For 9 crystals of the CsCl type, the density of states near the Fermi level and Poisson's ratio were computed with LDA in CP2K 2026.2, and the results appear in the table. The column of mean atomic masses derived from the formulas, not from the calculations.

```
crystal	DOS within 0.2 eV of the Fermi level (states/eV per atom)	Poisson's ratio	mean atomic mass (u)
YZn	1.165	0.2880	77.14
ScCd	1.079	0.3098	78.68
LaZn	0.961	0.2915	102.14
LaTe	0.919	0.2816	133.25
CaCd	0.625	0.2713	76.24
InNi	0.439	0.3662	86.76
AlNi	0.397	0.3106	42.84
CdAg	0.242	0.4045	110.14
ZnAg	0.235	0.3953	86.62
```

Among these crystals, CdAg had the highest Poisson's ratio, at 0.4045, and CaCd the lowest, at 0.2713. Broadly, the crystals with the higher Poisson's ratios were those with the lower densities of states near the Fermi level. Not every pair followed this tendency. ScCd had the higher Poisson's ratio (0.3098 against 0.2713 for CaCd), yet its density of states near the Fermi level was higher: 1.079 states/eV per atom against 0.625 states/eV per atom. ScCd and AlNi had nearly the same Poisson's ratio, 0.3098 and 0.3106, but clearly different densities of states near the Fermi level: 1.079 states/eV per atom and 0.397 states/eV per atom.